The table covers 8 elemental crystals. Its columns give the Drude plasma energy, product of resistivity and mean free path and density of states near the Fermi level. Every value comes from a calculation with PBE in Elk. The crystal structures were relaxed beforehand with PBEsol.

<table>
<tr><th>crystal</th><th>Drude plasma energy (eV)</th><th>resistivity × mean free path (×10⁻¹⁶ Ω m²)</th><th>DOS within 0.2 eV of the Fermi level (states/eV per atom)</th></tr>
<tr><td>Be (hcp)</td><td>5.71</td><td>19.1</td><td>0.1</td></tr>
<tr><td>Ti (hcp)</td><td>3.94</td><td>11.4</td><td>1.0</td></tr>
<tr><td>Li (R-3m)</td><td>6.51</td><td>9.6</td><td>0.5</td></tr>
<tr><td>Zr (fcc)</td><td>6.87</td><td>5.7</td><td>1.4</td></tr>
<tr><td>Al (fcc)</td><td>12.45</td><td>5.0</td><td>0.4</td></tr>
<tr><td>Ru (hcp)</td><td>8.91</td><td>4.6</td><td>0.8</td></tr>
<tr><td>Pd (fcc)</td><td>7.42</td><td>4.1</td><td>2.1</td></tr>
<tr><td>Rh (fcc)</td><td>10.24</td><td>3.2</td><td>1.3</td></tr>
</table>

Al has the highest Drude plasma energy in the table, at 12.45 eV. Ti has the lowest, at 3.94 eV. Where the Drude plasma energy is higher, the product of resistivity and mean free path is mostly smaller. Al and Pd break the tendency. With 12.45 eV, the Drude plasma energy of Al is higher than the 7.42 eV of Pd. Its product of resistivity and mean free path, 5.0 ×10⁻¹⁶ Ω m², is larger than the 4.1 ×10⁻¹⁶ Ω m² of Pd.